Below are calculated values of density and volume per atom for 9 crystals of two elements. The calculations used EAM in LAMMPS. The mean atomic mass needs no calculation. The formula fixes it.

```
crystal,structure,density (g/cm³),mean atomic mass (u),volume per atom (Å³)
CoNi3,P6_3/mmc,8.86,58.75,11.012
Ni8W,I4/mmm,10.72,72.60,11.248
AgPt,NiAs type,16.37,151.48,15.367
CoAg3,R-3m,10.13,95.64,15.671
W5Mo,Cmmm,17.70,169.19,15.872
TaMo3,Immm,12.08,117.20,16.114
Au3Pd,P-6m2,17.57,174.33,16.474
AgAu,R-3m,15.10,152.42,16.762
Ag2W3,Fmmm,15.20,153.45,16.768
```

The mean atomic mass and the volume per atom tend to rise together. Some crystals do not follow this. W5Mo and AgAu do not fit the tendency. The mean atomic mass is 169.19 u for W5Mo and 152.42 u for AgAu. The volume per atom is 15.872 Å³ for W5Mo and 16.762 Å³ for AgAu, so the volume per atom of W5Mo is smaller. The volume per atom ranges from 11.012 Å³ for CoNi3 to 16.768 Å³ for Ag2W3. The mean volume per atom is 16.142 Å³ for the 4 crystals that contain silver. It is 14.144 Å³ for the remaining ones.